The table lists the bulk modulus and lattice thermal conductivity at 300 K of 13 crystals of space group I-4m2. All values were calculated with PBEsol in VASP.

```
crystal      bulk modulus (GPa)  lattice thermal conductivity at 300 K (W/(m K))
GaB2P3                      133                                               80
Al2GaAs3                     71                                               36
Ga3SbP2                      71                                               21
In3SbP2                      57                                               12
Mg2Zn2CdSe5                  55                                                7
Mg3SeS2                      55                                               13
MgZn2Te2Se                   49                                                7
Zn2HgTe3                     47                                                2
Ga2InBi2As                   45                                                2
Cd3Te2Se                     45                                                4
Mg2Zn2CdTe5                  42                                                5
MgCd2Te3                     40                                                4
KLiMgTe2                     20                                                1
```

The bulk modulus generally increases with the lattice thermal conductivity at 300 K. This holds for most, though not necessarily all, of the crystals. An example against the trend is Mg2Zn2CdTe5. Its lattice thermal conductivity at 300 K of 5 W/(m K) exceeds the 2 W/(m K) of Zn2HgTe3. Its bulk modulus of 42 GPa is nonetheless lower than that of Zn2HgTe3, which is 47 GPa. The bulk modulus of GaB2P3 is the highest in this set, at 133 GPa. At the other end, KLiMgTe2 has a bulk modulus of 20 GPa. The 3 crystals that contain phosphorus have a mean bulk modulus of 87 GPa. For the others, the mean is 47 GPa.